## Films with (110) faces: calculated ionisation energy, band gap and electron affinity

The ionisation energy, band gap and electron affinity of 14 films with (110) faces were calculated with WC in SIESTA, and the results are collected in the following table. We start from structures that had already been relaxed with PBE.

```
crystal	crystal structure	film	ionisation energy (eV)	band gap (eV)	electron affinity (eV)
HfTiNi2Sn2(110)	Pmn2_1	3.8 Å	4.15	0.2	3.99
AlP(110)	zinc blende	5.8 Å	5.38	0.3	5.06
HfReTe2S2(110)	Imm2	5.3 Å	5.04	0.5	4.58
SiGeSn2(110)	Imm2	12.4 Å, H-capped	4.54	0.6	3.96
CaMgGe(110)	half-Heusler	4.8 Å	2.81	0.8	1.97
PbSe(110)	rock salt	13.2 Å	4.61	0.9	3.68
SiGe(110)	zinc blende	9.9 Å, H-capped	4.50	1.1	3.39
HfSnS4(110)	I4_1/a	4.4 Å	5.81	1.2	4.60
Ba2ZnMoO6(110)	Fm-3m	8.7 Å	5.30	1.6	3.74
SnC(110)	zinc blende	9.0 Å, H-capped	4.48	1.8	2.72
SiSe2(110)	I-42d	10.6 Å	6.11	2.0	4.14
Y2Si2SeO6(110)	–	11 Å, Se at the surface	6.40	3.9	2.52
Y2Si2SO6(110)	–	11 Å, S at the surface	6.49	4.2	2.32
Y2Si2O7(110)	–	11 Å, O at the surface	6.21	4.3	1.88
```

Of all the crystals in the table, Y2Si2O7(110) has the largest band gap, 4.3 eV, and HfTiNi2Sn2(110) the smallest, 0.2 eV. The band gap and the ionisation energy tend to rise together: where the band gap is larger, the ionisation energy is usually higher too. A case that runs against it is SnC(110), whose band gap of 1.8 eV exceeds the 0.3 eV of AlP(110), while its ionisation energy of 4.48 eV is lower than the value for AlP(110), 5.38 eV. If we split the table, the 3 crystals that contain yttrium come to a mean band gap of 4.1 eV, and the remaining ones to 1.0 eV.